Volume per atom and formation energy of crystals of space group Im-3m

For 9 crystals of space group Im-3m, the table reports the volume per atom and formation energy. These are calculated values: CP2K 2026.2 was used with PBE throughout. The mean atomic mass needs no calculation. It is given by the formula of each crystal.

| crystal | volume per atom (Å³) | formation energy (eV/atom) | mean atomic mass (u) |
|---|---|---|---|
| Ag4Pt | 23.05 | 0.42 | 125.31 |
| AgSe3 | 21.84 | 0.02 | 86.20 |
| AgTe3 | 29.61 | -0.02 | 122.67 |
| Li4Pt | 19.72 | -0.20 | 44.57 |
| Ti4Co7Ge6 | 13.27 | -0.44 | 61.16 |
| Hf4Co7Ge6 | 14.22 | -0.52 | 91.90 |
| Zr4Co7Ge6 | 14.51 | -0.54 | 71.37 |
| Al4RhIr3 | 13.67 | -0.94 | 98.44 |
| Ba4Zr3TaO12 | 15.00 | -3.21 | 59.80 |

Crystals with a larger volume per atom mostly have a higher formation energy as well, though not in every case. Ba4Zr3TaO12 and Ti4Co7Ge6 go against this tendency. The volume per atom of Ba4Zr3TaO12 (15.00 Å³) is larger than that of Ti4Co7Ge6 (13.27 Å³), yet its formation energy (-3.21 eV/atom) is lower than the formation energy of Ti4Co7Ge6 (-0.44 eV/atom).